Calculated gap between filled and empty levels and maximum atomic spin moment: point defects in crystals that contain oxygen

Calculations with PBE in CP2K 2026.2 gave gap between filled and empty levels and maximum atomic spin moment for 7 point defects in crystals that contain oxygen. The table collects the results.

\begin{tabular}{lrrrr}
\hline
crystal & crystal structure & defect & gap between filled and empty levels (eV) & max. spin moment of an atom (μB) \\
\hline
ZnWO4 & P2/c & Cu-doped, cell of 24 atoms & 1.41 & 0.75 \\
TiSnPb2O6 & I4mm & 8.33\% F & 0.39 & 0.76 \\
TiO2 & I4\_1/amd & 12.5\% N, +2.4\% biaxial strain in the (001) plane & 0.34 & 0.83 \\
CaRh2O4 & spinel & 12.5\% F & 0.29 & 0.76 \\
MgRh2O4 & spinel & Au-doped, cell of 56 atoms & 0.00 & 0.09 \\
GaInO3 & Cm & 16.7\% N & 0.00 & 0.67 \\
MgO & zinc blende & Li-doped, cell of 32 atoms & 0.00 & 0.20 \\
\hline
\end{tabular}

The maximum atomic spin moment and the gap between filled and empty levels tend to rise together in this table. The tendency fails for TiO2 with 12.5% N and Cu-doped ZnWO4. The maximum atomic spin moment is 0.83 μB for TiO2 with 12.5% N and 0.75 μB for Cu-doped ZnWO4. The gap between filled and empty levels is 0.34 eV for TiO2 with 12.5% N and 1.41 eV for Cu-doped ZnWO4, so that of TiO2 with 12.5% N is smaller.